### Table of maximum shift of a host atom and defect formation energy for germanium vacancies

The table below gives the maximum shift of a host atom and defect formation energy of 7 germanium vacancies, as calculated with PBEsol in GPAW.

| crystal | crystal structure | defect | max. shift of a host atom (Å) | defect formation energy (eV) |
|---|---|---|---|---|
| Si3Ge7 | R3m | Ge vacancy (site 1 of 7), cell of 29 atoms | 2.2 | 2.138 |
| SiGe4 | C2/m | Ge vacancy (site 2 of 4), cell of 29 atoms | 2.0 | 2.556 |
| SiGe5 | Imm2 | Ge vacancy (next to 3 Ge and 1 Si), cell of 29 atoms | 0.5 | 2.720 |
| SiGe3 | P-6m2 | Ge vacancy (next to 1 Ge and 3 Si), cell of 31 atoms | 0.4 | 2.957 |
| Si7Ge5 | R3 | Ge vacancy (site 2 of 5), cell of 23 atoms | 0.4 | 3.226 |
| Si3Ge | Pmma | Ge vacancy, cell of 31 atoms | 0.5 | 3.383 |
| SiGe | R3m | Ge vacancy (next to 1 Ge and 3 Si), +2.4% biaxial strain in the (0001) plane, cell of 31 atoms | 0.2 | 3.598 |

A tendency is apparent: the maximum shift of a host atom is mostly smaller in those crystals where the defect formation energy is higher. Compare the Ge vacancy in Si3Ge and the Ge vacancy in SiGe3: the defect formation energy is higher for the Ge vacancy in Si3Ge (3.383 eV against 2.957 eV), whereas the maximum shift of a host atom of the Ge vacancy in Si3Ge is larger (0.5 Å against 0.4 Å). This does not follow the tendency. The highest defect formation energy in the table belongs to the Ge vacancy in SiGe (3.598 eV). The lowest is that of the Ge vacancy in Si3Ge7 (2.138 eV).